The table below collects the volume per atom and band gap of 11 crystals that contain indium, all of which were calculated at the rSCAN level with VASP.

| crystal | volume per atom (Å³) | band gap (eV) |
|---|---|---|
| LiIn2Pt (Heusler) | 17.57 | 0.000 |
| Al3In (Cu3Au type) | 18.49 | 0.000 |
| Al3In (I4/mmm) | 18.55 | 0.000 |
| InN (NiAs type) | 12.97 | 0.000 |
| LiIn2Rh (Heusler) | 16.94 | 0.000 |
| In2O (Pn-3m) | 21.25 | 0.000 |
| AlInBi2 (P3m1) | 35.62 | 0.000 |
| Sc2InBN4 (I-4m2) | 10.97 | 1.038 |
| YScInN3 (P3m1) | 12.85 | 1.546 |
| ScAlInN3 (P3m1) | 10.75 | 2.092 |
| ScAl2InN4 (P2/m) | 10.09 | 2.249 |

Taken together, the entries show the band gap falling as the volume per atom grows in most cases, so that a larger volume per atom mostly goes with a smaller band gap. One departure from the trend concerns YScInN3 and Sc2InBN4. Although the volume per atom of YScInN3 is larger, at 12.85 Å³ compared with 10.97 Å³, its band gap is larger, 1.546 eV against 1.038 eV. Although the volumes per atom of InN (12.97 Å³) and YScInN3 (12.85 Å³) are almost equal, their band gaps differ markedly, at 0.000 eV and 1.546 eV.